## Crystals that contain aluminium: calculated minimum optical phonon frequency, density and volume per atom

Calculated with PBE in VASP 6.6.1, the minimum optical phonon frequency, density and volume per atom of 9 crystals that contain aluminium are collected in the table below.

<table>
<tr><th>crystal</th><th>structure</th><th>min. optical phonon at Γ (cm⁻¹)</th><th>density (g/cm³)</th><th>volume per atom (Å³)</th></tr>
<tr><td>Al3Ga3AsP5</td><td>Pmm2</td><td>71</td><td>3.38</td><td>21.3</td></tr>
<tr><td>Al4As3F3</td><td>Cm</td><td>−80</td><td>3.47</td><td>18.6</td></tr>
<tr><td>Al4In</td><td>I4/mmm</td><td>29</td><td>3.96</td><td>18.7</td></tr>
<tr><td>BaAlGe</td><td>P-6m2</td><td>48</td><td>4.57</td><td>28.7</td></tr>
<tr><td>LaAlSi</td><td>I4_1md</td><td>107</td><td>4.69</td><td>22.9</td></tr>
<tr><td>Al2GaBiSb4</td><td>P-4m2</td><td>26</td><td>5.08</td><td>33.5</td></tr>
<tr><td>LaScAl2O6</td><td>Imm2</td><td>−114</td><td>5.26</td><td>10.5</td></tr>
<tr><td>AlInBiAs</td><td>P3m1</td><td>27</td><td>5.68</td><td>31.1</td></tr>
<tr><td>Al3Mo2</td><td>I4/mmm</td><td>135</td><td>5.85</td><td>15.5</td></tr>
</table>

The highest minimum optical phonon frequency in the table belongs to Al3Mo2 (135 cm⁻¹), the lowest to LaScAl2O6 (−114 cm⁻¹). In this set, knowing the volume per atom of a crystal says little about its minimum optical phonon frequency. Similar volume per atom does not guarantee similar minimum optical phonon frequency: Al4As3F3 (18.6 Å³, −80 cm⁻¹) and Al4In (18.7 Å³, 29 cm⁻¹) are a case in point.

Densities from PBE are usually slightly too low, because its volumes are slightly larger than measured. Reading the table: phonon frequencies listed as negative are imaginary frequencies. Where one appears, the structure is not stable in this form.